We calculated defect formation energy, density of states near the Fermi level and maximum shift of a host atom for 7 point defects in crystals that contain carbon. The method was PBEsol. The program was VASP 6.6.1. The results are listed below.

| crystal | crystal structure | defect | defect formation energy (eV) | DOS within 0.4 eV of the Fermi level (states/eV per atom) | max. shift of a host atom (Å) |
|---|---|---|---|---|---|
| TiCrC2 | R-3m | Ti vacancy, cell of 27 atoms | 5.70 | 0.5 | 0.176 |
| NbC | I4/mmm | Nb vacancy, −0.8% biaxial strain in the (001) plane, cell of 31 atoms | 5.08 | 0.3 | 0.057 |
| Sc4CCl4O | – | Cl vacancy (site 1 of 2), sheet, cell of 19 atoms | 4.04 | 0.4 | 0.058 |
| ZrHf3C2N2 | Pmm2 | N vacancy (next to 6 Hf), cell of 31 atoms | 3.79 | 0.2 | 0.092 |
| Hf2TiC3 | P-3m1 | N interstitial, cell of 25 atoms | 3.12 | 0.2 | 0.200 |
| Si4SnC | Imm2 | Sn vacancy, cell of 29 atoms | 0.38 | 0.2 | 0.575 |
| NbSiC2 | P3m1 | Si-on-Nb antisite, cell of 36 atoms | -0.47 | 0.4 | 0.257 |

The defect formation energy ranges from -0.47 eV for the Si-on-Nb antisite in NbSiC2 to 5.70 eV for the Ti vacancy in TiCrC2. Crystals with a larger maximum shift of a host atom mostly have a lower defect formation energy. The Ti vacancy in TiCrC2 and the Cl vacancy in Sc4CCl4O run against this tendency. The maximum shift of a host atom of the Ti vacancy in TiCrC2 is larger, at 0.176 Å against 0.058 Å. Yet its defect formation energy is higher, at 5.70 eV against 4.04 eV.

Defect energies use the pure elements as the reference for exchanged atoms. Every defect is neutral.